**Crystals of three elements, calculated volume per atom and transverse speed of sound**

For 19 crystals of three elements, the volume per atom and transverse speed of sound were computed at the PET-OMat-S level in UPET and are listed here.

| crystal | structure | volume per atom (Å³) | transverse speed of sound (km/s) |
|---|---|---|---|
| AuSnBi | P3m1 | 27.5 | 0.8 |
| CdHg5S6 | C2 | 26.2 | 1.2 |
| Hf6AlSn | Pm-3 | 21.2 | 2.0 |
| Sc2CuAg | Heusler | 18.8 | 2.2 |
| In2AsP | Pmn2_1 | 28.0 | 2.4 |
| NaCuS | P4/nmm | 16.9 | 2.6 |
| Ni3Ru2Si10 | I4/mmm | 14.1 | 2.6 |
| TaW12Mo | P-1 | 16.3 | 2.7 |
| Al3Ni3Ru2 | Pmm2 | 12.6 | 2.8 |
| CoNi4Si10 | C2/m | 13.1 | 3.1 |
| Hf3VO8 | Immm | 12.1 | 3.5 |
| YIn2N3 | C2/c | 13.6 | 3.5 |
| Al4As3P | P-43m | 22.8 | 3.5 |
| MgSnO3 | R-3 | 11.7 | 3.7 |
| Al5Co4Ru | P4/mmm | 12.0 | 4.0 |
| BeAlCo2 | Heusler | 10.3 | 4.2 |
| Al2PN | P-4m2 | 15.0 | 5.0 |
| NbSi3C4 | P3m1 | 11.5 | 5.0 |
| Al3PN2 | I-4m2 | 13.4 | 5.1 |

The volume per atom ranged from 10.3 Å³ for BeAlCo2 to 28.0 Å³ for In2AsP. Crystals with a higher transverse speed of sound mostly had a smaller volume per atom, though not in every case.

Al4As3P and Ni3Ru2Si10 went against the tendency. The transverse speed of sound was higher for Al4As3P (3.5 km/s) than for Ni3Ru2Si10 (2.6 km/s), while the volume per atom of Al4As3P (22.8 Å³) was larger than that of Ni3Ru2Si10 (14.1 Å³). The mean volume per atom was 11.8 Å³ among the 3 crystals that contain cobalt and 17.6 Å³ among the rest.